The 11 tin-doped crystals in this table are compared by distance to the site's neighbours, substitution energy and change in volume per atom. The calculations used r2SCAN and were run in the unnamed code.

```
crystal	crystal structure	defect	mean distance to neighbours (Å)	substitution energy (eV)	change in volume (%)
Y2AgAuO4	P-6m2	Sn-doped, cell of 32 atoms	2.165	6.70	-0.854
GaInSbAs	R3m	Sn-doped, cell of 28 atoms	2.699	0.85	-0.321
Ga6In2Sb3As5	P3m1	Sn-doped, cell of 48 atoms	2.687	0.54	-0.281
Ga4In2Sb3P3	Pmm2	Sn-doped, cell of 24 atoms	2.754	1.07	0.295
SiGe9	I-4	Sn-doped, cell of 40 atoms	2.591	0.28	1.550
HfTiN2	P-6m2	Sn-doped, cell of 36 atoms	2.215	7.06	1.729
Al2Ga4As5N	Pm	Sn-doped, cell of 24 atoms	2.564	1.33	2.623
GaInN2	R3m	Sn-doped, cell of 28 atoms	2.123	1.65	2.731
Co	hcp	Sn-doped, cell of 36 atoms	2.584	1.06	2.915
PdSe2	Pa-3	Sn-doped, cell of 24 atoms	2.857	0.74	4.170
LiNbO3	R3c	Sn-doped, cell of 40 atoms	2.395	5.10	4.906
```

In this set of crystals, substitution energy and change in volume per atom appear to be unrelated. The substitution energy hardly differs between Sn-doped Ga4In2Sb3P3 and Sn-doped Co, 1.07 eV against 1.06 eV, whereas the change in volume per atom differs clearly, 0.295 % against 2.915 %.

The defects are neutral, and their energies refer to atoms exchanged with the pure elements.